Table of Poisson's ratio, minimum optical phonon frequency and Young's modulus for crystals of space group C2/m

In the table, 11 crystals of space group C2/m are given with their Poisson's ratio, minimum optical phonon frequency and Young's modulus, which were obtained from PET-OMat-S+D3(BJ) calculations in UPET 0.3.1.

| crystal | Poisson's ratio | min. optical phonon at Γ (cm⁻¹) | Young's modulus (GPa) |
|---|---|---|---|
| YSc2N3 | 0.1950 | 145.20 | 340.54 |
| ZrHfN2Cl2 | 0.2965 | 111.74 | 67.02 |
| Sc6Te7Se2 | 0.2281 | 57.51 | 52.78 |
| Sn3Se4S2 | 0.2680 | 55.67 | 47.06 |
| Sb4Te3Se3 | 0.2760 | 53.23 | 52.19 |
| MgCdI4 | 0.2873 | 45.35 | 24.30 |
| InTe | 0.3077 | 44.21 | 36.76 |
| Bi2Sb4Te6Se3 | 0.2651 | 34.40 | 40.14 |
| GaCuI4 | 0.2794 | 34.06 | 30.26 |
| WMoTe4 | 0.2203 | 27.63 | 87.69 |
| TiSn2S6 | 0.2533 | -94.92 | 58.72 |

Of all crystals in the table, MgCdI4 has the lowest Young's modulus (24.30 GPa) and YSc2N3 the highest (340.54 GPa). Crystals with a higher Young's modulus tend to have a lower Poisson's ratio.

ZrHfN2Cl2 and Bi2Sb4Te6Se3 go against this. Although the Young's modulus of ZrHfN2Cl2 (67.02 GPa) is higher than that of Bi2Sb4Te6Se3 (40.14 GPa), a higher Poisson's ratio is obtained for ZrHfN2Cl2: 0.2965 against 0.2651. For Sc6Te7Se2 and Sb4Te3Se3, almost equal values of Young's modulus are found, 52.78 GPa and 52.19 GPa, while the Poisson's ratio differs clearly: 0.2281 against 0.2760.

Where a phonon frequency in the table is shown with a minus sign, an imaginary frequency is meant, and the structure is not stable in this form.